# Calculated effective hole mass, mean nearest-neighbour distance and effective electron mass, crystals of four elements

The table below lists the effective hole mass, mean nearest-neighbour distance and effective electron mass of 10 crystals of four elements, all calculated with PBEsol in VASP 6.6.1.

```
crystal             hole mass (mₑ)  mean nearest-neighbour distance (Å)  electron mass (mₑ)
CsKPb2Br6 (P4/mmm)           0.138                               3.1705                0.20
YInPb2Se5 (Cmc2_1)           0.408                               2.7441                0.26
In2CdSnP4 (I-42m)            0.112                               2.5297                0.04
Mg3Zn2Cd4Se9 (Cm)            0.254                               2.5196                0.10
MgZn3Hg2Se6 (Cm)             0.150                               2.4915                0.06
Zn3BeSeS3 (P3m1)             0.431                               2.2766                0.19
LuHfNO2 (Pmma)               0.504                               2.0652                0.32
Y3Al2InN6 (Cm)               0.685                               2.0589                0.26
Y2TaNbO8 (Immm)              2.270                               2.0168                0.97
CaGeH2O4 (I-42d)             2.567                               1.4325                0.43
```

In most cases, a crystal with a larger effective hole mass showed a smaller mean nearest-neighbour distance. Against this tendency, the mean nearest-neighbour distance of YInPb2Se5 (2.7441 Å) was larger than that of MgZn3Hg2Se6 (2.4915 Å), even though YInPb2Se5 had the larger effective hole mass (0.408 mₑ against 0.150 mₑ). Of the crystals in the table, CsKPb2Br6 had the largest mean nearest-neighbour distance (3.1705 Å) and CaGeH2O4 the smallest mean nearest-neighbour distance (1.4325 Å).